### Crystals that contain sodium, calculated effective hole mass, band gap and effective electron mass

Calculated effective hole mass, band gap and effective electron mass of 8 crystals that contain sodium (PBE, VASP 6.6.1). Measured band gaps are usually larger than those calculated with PBE. Some of these crystals exist only on paper, and calculations of this kind do not show which can be made.

| crystal | hole mass (mₑ) | band gap (eV) | electron mass (mₑ) |
|---|---|---|---|
| Na2GaCoO4 (P-3m1) | 7.04 | 1.01 | 1.86 |
| NaLiB2O4 (C2) | 3.11 | 6.68 | 0.64 |
| NaAlSiO4 (P6_3) | 2.16 | 4.04 | 0.51 |
| CsNaCl2 (R-3m) | 1.39 | 4.60 | 0.41 |
| Na3I2Br (P-3m1) | 0.88 | 3.36 | 0.30 |
| NaCuAg2I4 (P-42m) | 0.72 | 1.41 | 0.22 |
| Na4CaTe2Cl2 (I4/mmm) | 0.62 | 1.11 | 0.28 |
| NaLaHf2Se6 (Amm2) | 0.62 | 0.39 | 0.43 |

Effective electron mass and effective hole mass tend to rise together. NaLaHf2Se6 is an exception: its effective electron mass is larger than that of Na3I2Br (0.43 mₑ against 0.30 mₑ), yet its effective hole mass is smaller (0.62 mₑ against 0.88 mₑ). The mean effective electron mass is 1.00 mₑ among the 3 crystals that contain oxygen and 0.33 mₑ among the others.